Below you will find 13 films that contain silicon, together with their band gap, electron affinity and ionisation energy. These numbers were calculated using VASP 6.6.1 and HSE06. A separate method, r2SCAN, was used to relax the crystal structures before these calculations were run.

```
crystal         crystal structure              film  band gap (eV)  electron affinity (eV)  ionisation energy (eV)
TiSiC2(11-20)                P3m1             8.1 Å           1.79                    2.92                    4.71
SiC(10-10)               wurtzite  16.0 Å, H-capped           3.48                    2.05                    5.53
HfSiO4(100)               P-42_1m             6.7 Å           5.14                    3.83                    8.97
SiSn(11-20)              wurtzite   4.2 Å, H-capped           3.40                    2.45                    5.85
SnSiO4(110)                C222_1            15.4 Å           4.41                    5.14                    9.55
CuSiAsS(11-20)                R3m             9.4 Å           1.01                    4.71                    5.72
CrSi2(0001)                P6_422            10.5 Å           0.46                    3.78                    4.23
CuSi2N3(110)               Cmc2_1            14.2 Å           3.51                    2.00                    5.51
CdSiSbN(11-20)               P3m1             7.8 Å           1.78                    3.46                    5.24
Si2Ge3Sn(100)              Pmn2_1   8.1 Å, H-capped           1.84                    3.10                    4.95
Ba2Si(111)           antifluorite             4.6 Å           0.45                    1.81                    2.25
BSi2As(110)                 I-42d             3.6 Å           0.73                    4.38                    5.11
ThSiO4(110)              I4_1/amd             5.0 Å           5.35                    2.53                    7.88
```

There is a tendency here: the larger the band gap, the higher the ionisation energy. It does not hold for every pair. Compared with CuSiAsS(11-20), Si2Ge3Sn(100) has the larger band gap (1.84 eV against 1.01 eV), yet its ionisation energy of 4.95 eV is lower than the 5.72 eV of CuSiAsS(11-20). Comparing TiSiC2(11-20) with BSi2As(110) gives another counter-example. Of the two, TiSiC2(11-20) has the larger band gap, 1.79 eV rather than 0.73 eV, and yet the ionisation energy of TiSiC2(11-20), 4.71 eV, is lower than the 5.11 eV found for BSi2As(110). The mean band gap is 4.97 eV for the 3 crystals that contain oxygen, and 1.84 eV for those that do not.